**Crystals that contain cobalt and their band gap and effective hole mass**

The table lists the band gap and effective hole mass of 7 crystals that contain cobalt. All values were calculated with r2SCAN+rVV10 in the unnamed code.

```
crystal     structure  band gap (eV)  hole mass (mₑ)
Be3CoO4         I-42m           1.69           6.216
ZrTiCo2Sb2      P-4m2           1.12           1.112
ZnCoS2          P-4m2           1.18           2.100
CoMoTeO6     P2_12_12           1.57           5.899
ZrTiCo2P2       P-4m2           1.28           1.053
ZrTiCo2As2      P-4m2           1.25           1.062
CdCoSe2         P-4m2           0.45           0.377
```

The smallest effective hole mass belongs to CdCoSe2 (0.377 mₑ). The largest belongs to Be3CoO4 (6.216 mₑ). The effective hole mass tends to follow the band gap. When the band gap is larger, the effective hole mass is mostly larger.

An exception is ZrTiCo2P2. Its band gap of 1.28 eV is larger than the 1.12 eV of ZrTiCo2Sb2. Its effective hole mass of 1.053 mₑ is smaller than the 1.112 mₑ of ZrTiCo2Sb2. Crystals that contain zirconium number 3. On average their effective hole mass is 1.076 mₑ, against 3.648 mₑ for the others.